### Calculated values of minimum direct gaps for crystals that contain oxygen

The table reports minimum direct gaps for 11 crystals that contain oxygen. These values were not measured but calculated, with r2SCAN in GPAW. The mean atomic mass listed in the table is obtained from the formula alone, not from the calculations.

| crystal | structure | mean atomic mass (u) | minimum direct gap (eV) |
|---|---|---|---|
| K2BaMgP2O8 | P-3m1 | 31 | 6.5 |
| YClO | P4/nmm | 47 | 5.6 |
| NaPO3 | R-3c | 20 | 4.5 |
| HfSiGe2O8 | C2/m | 40 | 3.1 |
| Sr2HfTiO6 | Fm-3m | 50 | 3.0 |
| SnSiO4 | P2_1/c | 35 | 3.0 |
| SnSiO4 | P-42_1m | 35 | 2.9 |
| HfPbO3 | I4/mcm | 87 | 2.7 |
| Sr2TiPbO6 | Fm-3m | 53 | 2.5 |
| Cs6IClO2 | P-6m2 | 99 | 2.2 |
| TaVIr2O8 | Cmm2 | 62 | 0.5 |

An inverse relation between mean atomic mass and minimum direct gap is seen: the crystals with a higher mean atomic mass mostly show a smaller minimum direct gap. An exception to this tendency is provided by YClO and SnSiO4 (P2_1/c): YClO has the higher mean atomic mass of the two (47 u against 35 u), yet its minimum direct gap (5.6 eV) is larger than that of SnSiO4 (P2_1/c) (3.0 eV).